Band gap, mean nearest-neighbour distance and energy above the bulk for a set of sheets that contain tin

This table holds calculated band gap, mean nearest-neighbour distance and energy above the bulk for 15 sheets that contain tin. The calculations were done in VASP 6.6.1 at the rev-vdW-DF2 level.

| crystal | form | band gap (eV) | mean nearest-neighbour distance (Å) | energy above the bulk (J/m²) |
|---|---|---|---|---|
| SnPbO2 | 5 layers | 0.00 | 2.270 | 0.78 |
| TiSnSe3S | 2 layers | 0.00 | 2.535 | 0.31 |
| TaSnSeS3 | single layer | 0.00 | 2.493 | 0.32 |
| HgSnSe2 | 3 layers | 0.00 | 2.703 | 0.37 |
| HfSn2S6 | 2 layers | 0.89 | 2.568 | 0.30 |
| SnSb2Te2S2 | 2 layers | 0.17 | 2.889 | 0.43 |
| Pt2SnS6 | 2 layers | 1.24 | 2.417 | 0.28 |
| InSnSbTe4 | single layer | 0.31 | 3.036 | 0.37 |
| BaSnPCl | 4 layers | 0.00 | 2.920 | 0.39 |
| SnSb2Te2Se2 | 2 layers | 0.00 | 2.946 | 0.45 |
| CdSn5O6 | 2 layers | 0.62 | 2.188 | 0.48 |
| MgSnO2 | single layer | 1.91 | 2.066 | 0.42 |
| Ge3SnSe4 | single layer | 1.07 | 2.581 | 0.45 |
| Sn2Se3S | 3 layers | 0.65 | 2.676 | 0.30 |
| Ge2Sn2TeS3 | 2 layers | 0.26 | 2.573 | 0.52 |

The energy above the bulk does not follow the band gap in any clear way here. The highest energy above the bulk in the table belongs to SnPbO2, at 0.78 J/m². The lowest belongs to Pt2SnS6, at 0.28 J/m². The 3 crystals that contain oxygen have a mean energy above the bulk of 0.56 J/m². For the others, the mean is 0.37 J/m².